**Distance to the site's neighbours, change in volume per atom and substitution energy calculated for boron-doped crystals**

The distance to the site's neighbours, change in volume per atom and substitution energy of 9 boron-doped crystals, calculated at the PBE level with GPAW, are listed in the table.

| crystal | crystal structure | defect | mean distance to neighbours (Å) | change in volume (%) | substitution energy (eV) |
|---|---|---|---|---|---|
| Si5Sn3 | P3m1 | B-doped, cell of 32 atoms | 2.25 | -2.8 | 0.5 |
| Si8Ge3Sn | P3m1 | B-doped, cell of 36 atoms | 2.11 | -2.7 | 0.7 |
| Si5Ge7 | P3m1 | B-doped, cell of 36 atoms | 2.16 | -2.4 | 0.9 |
| SiGe5 | P3m1 | B-doped, cell of 24 atoms | 2.18 | -3.6 | 1.0 |
| BeGeAs2 | R3m | B-doped, cell of 28 atoms | 2.16 | -0.9 | 1.2 |
| Si5SnC6 | Cm | B-doped, cell of 24 atoms | 2.00 | 1.6 | 1.6 |
| Al3Ga | C2/m | B-doped, cell of 36 atoms | 2.82 | -0.5 | 1.9 |
| SiC | P3m1 | B-doped, cell of 40 atoms | 1.96 | 1.1 | 2.0 |
| Al | P6_3/mmc | B-doped, cell of 36 atoms | 2.89 | -0.3 | 2.0 |

A mean substitution energy of 0.9 eV is found for the 4 crystals that contain germanium, and of 1.6 eV for the others. As a general tendency, crystals whose substitution energy is higher also have a larger change in volume per atom. This tendency is not followed by B-doped SiGe5 and B-doped Si8Ge3Sn. Although the substitution energy of B-doped SiGe5 is higher (1.0 eV against 0.7 eV), its change in volume per atom of -3.6 % is smaller than the -2.7 % of B-doped Si8Ge3Sn. B-doped Al and B-doped Si5SnC6 do not follow the tendency either. With 2.0 eV against 1.6 eV, the substitution energy of B-doped Al is higher, but its change in volume per atom is smaller (-0.3 % against 1.6 %). All defects are neutral. Their energies are given with respect to exchange of atoms with the pure elements.